The table below lists the distance to the site's neighbours and density of states near the Fermi level of 11 arsenic-doped crystals, as calculated with r2SCAN in the unnamed code.

| crystal | crystal structure | defect | mean distance to neighbours (Å) | DOS within 0.4 eV of the Fermi level (states/eV per atom) |
|---|---|---|---|---|
| Si5Ge3C2 | Cm | As-doped, cell of 30 atoms | 2.35 | 0.1 |
| Ge3C | R3m | As-doped, cell of 48 atoms | 2.42 | 0.1 |
| Si9GeC4 | Cm | As-doped, cell of 28 atoms | 2.00 | 0.1 |
| CoNiSi2 | Pmc2_1 | As-doped, cell of 32 atoms | 2.43 | 0.3 |
| WP2 | C2/m | As-doped, cell of 36 atoms | 2.68 | 0.3 |
| ZrTiPd2Si4 | Pm | As-doped, cell of 32 atoms | 2.66 | 0.3 |
| TaWN2 | Pmm2 | As-doped, cell of 24 atoms | 2.41 | 0.4 |
| Hf8CN4 | R-3m | As-doped, cell of 26 atoms | 2.47 | 0.4 |
| Co3Si | P6_3/mmc | As-doped, cell of 24 atoms | 2.46 | 1.1 |
| La2Sb | I4/mmm | As-doped, cell of 30 atoms | 3.29 | 1.1 |
| Ti | hcp | As-doped, cell of 36 atoms | 2.85 | 1.1 |

The data indicate that distance to the site's neighbours and density of states near the Fermi level tend to increase together. A larger distance to the site's neighbours is mostly accompanied by a higher density of states near the Fermi level. The tendency is not followed by As-doped WP2 and As-doped Co3Si. Here As-doped WP2 has the larger distance to the site's neighbours, 2.68 Å compared with 2.46 Å, while its density of states near the Fermi level of 0.3 states/eV per atom is lower than the value of 1.1 states/eV per atom for As-doped Co3Si. The distance to the site's neighbours ranges from 2.00 Å for As-doped Si9GeC4 to 3.29 Å for As-doped La2Sb.